## Point defects in crystals that contain tin: calculated distance to the site's neighbours and substitution energy

The table lists the distance to the site's neighbours and substitution energy of 15 point defects in crystals that contain tin, calculated with PET-OMat-S in UPET.

| crystal | crystal structure | defect | mean distance to neighbours (Å) | substitution energy (eV) |
|---|---|---|---|---|
| GeSn2N4 | Pm | C-doped, cell of 28 atoms | 2.106 | 2.69 |
| HfSnO4 | P-42_1m | Er-doped, cell of 24 atoms | 2.219 | 2.60 |
| TiSn3S8 | R-3m | P-doped, cell of 24 atoms | 2.624 | 1.93 |
| ZnHgSn2Sb4 | I-4 | Fe-doped, cell of 32 atoms | 2.588 | 1.59 |
| SiGe2Sn3N8 | Pm | Sb-doped, cell of 42 atoms | 2.011 | 1.36 |
| Si5Sn | P-3m1 | In-doped, cell of 36 atoms | 2.681 | 0.83 |
| Mg2ZnAuSn2 | R3m | Pb-doped, cell of 24 atoms | 2.908 | 0.82 |
| SnPb2S3 | P-3m1 | Bi-doped, cell of 24 atoms | 2.919 | 0.80 |
| Ti5Sn3 | P6_3/mcm | Bi-doped, cell of 32 atoms | 2.977 | 0.63 |
| Ni3Sn2S2 | R-3m | Se-doped, cell of 28 atoms | 2.319 | 0.33 |
| GeSn | zinc blende | Ga-doped, cell of 32 atoms | 2.514 | -0.04 |
| CdSnSbP | R3m | As-doped, cell of 28 atoms | 2.671 | -0.08 |
| Cu2ZnSnS4 | I-4 | Na-doped, cell of 32 atoms | 2.595 | -1.00 |
| SiGeSnN4 | Imma | Al-doped, cell of 28 atoms | 2.018 | -1.54 |
| Si3GeSn2N8 | Pm | Hf-doped, cell of 28 atoms | 2.007 | -4.08 |

The data give no sign of a clear connection between substitution energy and distance to the site's neighbours. The highest substitution energy in the table belongs to C-doped GeSn2N4 (2.69 eV), the lowest to Hf-doped Si3GeSn2N8 (-4.08 eV).

The energies listed are for neutral defects, where atoms are exchanged with the pure elements.